## Sheets that contain gallium compared by mean nearest-neighbour distance, energy above the bulk and layer spacing

Here we turn to 8 sheets that contain gallium. Their mean nearest-neighbour distance, energy above the bulk and layer spacing, as calculated with SevenNet-0+D3(BJ) in SevenNet, are listed in the table that follows.

\begin{tabular}{lrrrr}
\hline
crystal & form & mean nearest-neighbour distance (Å) & energy above the bulk (J/m²) & layer spacing (Å) \\
\hline
GaS & 2 layers & 2.343 & 0.29 & 7.821 \\
Ga4SeS3 & 3 layers & 2.360 & 0.30 & 7.902 \\
Ga2SeS & 3 layers & 2.406 & 0.31 & 7.837 \\
GaSe & 4 layers & 2.460 & 0.32 & 8.054 \\
Ga4TeSe3 & 2 layers & 2.475 & 0.31 & 8.326 \\
Ga2TeSe & 3 layers & 2.497 & 0.33 & 8.150 \\
GaTe & 2 layers & 2.550 & 0.32 & 7.601 \\
GaInTeSe & 4 layers & 2.631 & 0.36 & 8.281 \\
\hline
\end{tabular}

In the table, GaInTeSe has the largest mean nearest-neighbour distance and GaS the smallest, with values of 2.631 Å and 2.343 Å respectively. We can see a general tendency here: where the energy above the bulk is higher, the mean nearest-neighbour distance is mostly larger as well. The tendency does not hold for GaSe and Ga4TeSe3. With a higher energy above the bulk (0.32 J/m² against 0.31 J/m²), GaSe still has a smaller mean nearest-neighbour distance (2.460 Å against 2.475 Å).